I calculated the band gaps of 10 crystals that contain tantalum with AM05. The program used was Quantum ESPRESSO 7.5. The results are collected in the table. A relaxation with PBE was done first. The calculations here use the resulting structures. The mean atomic mass depends only on the chemical formula. It is therefore not a calculated property.

```
crystal       structure  band gap (eV)  mean atomic mass (u)
Sc2TaNbO8            P2          3.610                 40.98
TaVO5              C2/m          1.673                 44.56
TaSbO5               Pm          0.996                 54.67
YTaO4              P2_1          3.138                 55.64
YTaO4            P2_1/c          3.733                 55.64
Zr2TaN3           P-3m1          0.000                 67.57
Ta3NbV2N6            P3          0.000                 68.47
TaNb3P4            Pmm2          0.000                 72.95
Ta2PtWSi2Ge2         Pm          0.000                117.78
Ta2Sn          P6_3/mmc          0.000                160.20
```

- The mean band gap differs between two groups. It is 2.630 eV for the 5 crystals that contain oxygen. It is 0.000 eV for the others.
- The band gap and the mean atomic mass seem to move in opposite directions. There may be exceptions to this.
- One exception can be seen when YTaO4 (P2_1/c) is compared with TaVO5. YTaO4 (P2_1/c) has the larger band gap, 3.733 eV against 1.673 eV. But its mean atomic mass is higher, 55.64 u against 44.56 u.

With AM05, calculated band gaps usually come out smaller than measured values.